## Point defects in crystals that contain lead: distance to the site's neighbours, substitution energy and change in volume per atom

For 13 point defects in crystals that contain lead, we calculated the distance to the site's neighbours, substitution energy and change in volume per atom with PBEsol in Quantum ESPRESSO, and the results are collected in the table below.

```json
[
  {"crystal": "SnPbF4", "crystal structure": "C222_1", "defect": "Al-doped, cell of 24 atoms", "mean distance to neighbours (Å)": 1.7060, "substitution energy (eV)": -1.84, "change in volume (%)": -2.229},
  {"crystal": "Si2PbC3", "crystal structure": "P3m1", "defect": "P-doped, cell of 36 atoms", "mean distance to neighbours (Å)": 1.8743, "substitution energy (eV)": 1.57, "change in volume (%)": -0.511},
  {"crystal": "Ba2HfPbO6", "crystal structure": "P4/mmm", "defect": "Ni-doped, cell of 40 atoms", "mean distance to neighbours (Å)": 1.9547, "substitution energy (eV)": 1.60, "change in volume (%)": -3.696},
  {"crystal": "PbTiO3", "crystal structure": "P4mm", "defect": "Hf-doped, cell of 30 atoms", "mean distance to neighbours (Å)": 2.0386, "substitution energy (eV)": -1.03, "change in volume (%)": 1.247},
  {"crystal": "Li2Ta2PbO7", "crystal structure": "I4/mmm", "defect": "Cd-doped, cell of 24 atoms", "mean distance to neighbours (Å)": 2.1973, "substitution energy (eV)": 3.74, "change in volume (%)": 3.856},
  {"crystal": "Ti2Pb2P3F3", "crystal structure": "Pmmm", "defect": "Si-doped, cell of 30 atoms", "mean distance to neighbours (Å)": 2.5861, "substitution energy (eV)": 1.12, "change in volume (%)": -0.038},
  {"crystal": "Pb3SeS2", "crystal structure": "I4/mmm", "defect": "P-doped, cell of 30 atoms", "mean distance to neighbours (Å)": 2.8912, "substitution energy (eV)": 1.78, "change in volume (%)": -0.797},
  {"crystal": "Nb6SnPb", "crystal structure": "Pm-3", "defect": "In-doped, cell of 32 atoms", "mean distance to neighbours (Å)": 2.9500, "substitution energy (eV)": 0.90, "change in volume (%)": 0.023},
  {"crystal": "Pb2SeS", "crystal structure": "P4/mmm", "defect": "Sb-doped, +0.75% biaxial strain in the (001) plane, cell of 32 atoms", "mean distance to neighbours (Å)": 3.0598, "substitution energy (eV)": 1.82, "change in volume (%)": 0.147},
  {"crystal": "SrPb3Se2S2", "crystal structure": "R-3m", "defect": "Ba-doped, cell of 32 atoms", "mean distance to neighbours (Å)": 3.1549, "substitution energy (eV)": 0.20, "change in volume (%)": 1.121},
  {"crystal": "Na2CdPb", "crystal structure": "F-43m", "defect": "Ga-doped, cell of 32 atoms", "mean distance to neighbours (Å)": 3.1637, "substitution energy (eV)": 0.51, "change in volume (%)": -0.116},
  {"crystal": "Sc5Pb3", "crystal structure": "P6_3/mcm", "defect": "Bi-doped, cell of 32 atoms", "mean distance to neighbours (Å)": 3.1706, "substitution energy (eV)": -0.40, "change in volume (%)": -0.019},
  {"crystal": "SrYPb6", "crystal structure": "Fm-3m", "defect": "Sn-doped, cell of 32 atoms", "mean distance to neighbours (Å)": 3.4159, "substitution energy (eV)": -0.14, "change in volume (%)": -0.337}
]
```

No clear relation between distance to the site's neighbours and substitution energy is apparent in this table. At 3.74 eV, the substitution energy of Cd-doped Li2Ta2PbO7 is the highest in the table. That of Al-doped SnPbF4, -1.84 eV, is the lowest.